Table of mean nearest-neighbour distance and surface energy for films that contain tellurium

I used SevenNet 0.13.0 with SevenNet-0 to calculate the mean nearest-neighbour distance and surface energy of 15 films that contain tellurium. The table collects the results.

```
crystal,crystal structure,film,mean nearest-neighbour distance (Å),surface energy (J/m²)
LaSbTe(100),P4/nmm,10.9 Å,3.1392,0.6
Sn3Te2Se(10-10),P-3m1,15.1 Å,2.9549,0.2
HfWTe8(100),P422,19.8 Å,2.8570,0.0
HgCdTe2(110),Pmc2_1,4.0 Å,2.7900,0.1
AgTe2Se(100),I4/mmm,5.8 Å,2.7450,0.1
PdTe2(10-10),CdI2 type,14.2 Å,2.6853,0.2
MgHgTeSe(11-20),R3m,8.9 Å,2.6664,0.2
Zn2CrTe3(010),Imm2,13.2 Å,2.6564,0.1
MgZn2Te3(11-20),P3m1,6.5 Å,2.6561,0.3
Sc2TeSe2(100),I-4m2,4.1 Å,2.6173,0.4
Ge6TeSe5(010),Cm,11.9 Å,2.5821,0.2
ZnCuTe2(11-20),P3m1,8.3 Å,2.5608,0.2
Zn5Te4Se(11-20),R3m,4.2 Å,2.5429,0.2
Cu2GeTe3(100),Imm2,4.3 Å,2.5382,0.2
MgCdTeS(11-20),P3m1,4.3 Å,2.5031,0.2
```

The mean nearest-neighbour distance of LaSbTe(100), 3.1392 Å, is the largest in the table, and that of MgCdTeS(11-20), 2.5031 Å, is the smallest. There is no clear tendency linking the surface energy with the mean nearest-neighbour distance among these crystals.